The table below lists the mean nearest-neighbour distance, work function and surface energy of 15 films that contain tungsten, all calculated with PBE in Quantum ESPRESSO.

```
crystal        crystal structure    film  mean nearest-neighbour distance (Å)  work function (eV)  surface energy (J/m²)
Ta4WC5(100)                 I4/m  14.1 Å                                 2.13               3.863                  1.910
NbW(100)                    Cmmm   8.1 Å                                 2.70               3.869                  3.199
W2Mo(100)                   C2/m  14.3 Å                                 2.70               4.040                  3.637
NbWCN(11-20)                P3m1   4.4 Å                                 2.09               4.122                  3.198
WPb2(0001)                P6_222   7.6 Å                                 2.92               4.171                  0.593
WSn2(0001)                P6_222   7.5 Å                                 2.83               4.281                  0.937
WAs(10-10)              wurtzite  10.5 Å                                 2.54               4.355                 -0.359
WSi2(11-20)               P6_422  10.0 Å                                 2.54               4.514                  1.960
Ta2W2Mo(110)                I4mm   4.6 Å                                 2.61               4.553                  2.916
NbW2Mo2(010)                  Cm   9.0 Å                                 2.68               4.565                  2.912
W2MoN3(10-10)              P-62m   8.6 Å                                 2.13               4.567                  1.913
AgW2(010)                   Fmmm   6.6 Å                                 2.68               4.622                  2.067
TaW2(010)                   Fmmm   4.6 Å                                 2.64               4.640                  2.938
NbW2(010)                   Fmmm   6.8 Å                                 2.74               4.747                  3.027
TaW(110)               CsCl type   6.9 Å                                 2.78               4.762                  2.955
```

The mean nearest-neighbour distance ranges from 2.09 Å for NbWCN(11-20) to 2.92 Å for WPb2(0001). The mean nearest-neighbour distance does not follow the work function in any recognizable way across these crystals. Although the work function of NbW2Mo2(010) (4.565 eV) is close to that of W2MoN3(10-10) (4.567 eV), the mean nearest-neighbour distance is quite different: 2.68 Å for NbW2Mo2(010) against 2.13 Å for W2MoN3(10-10).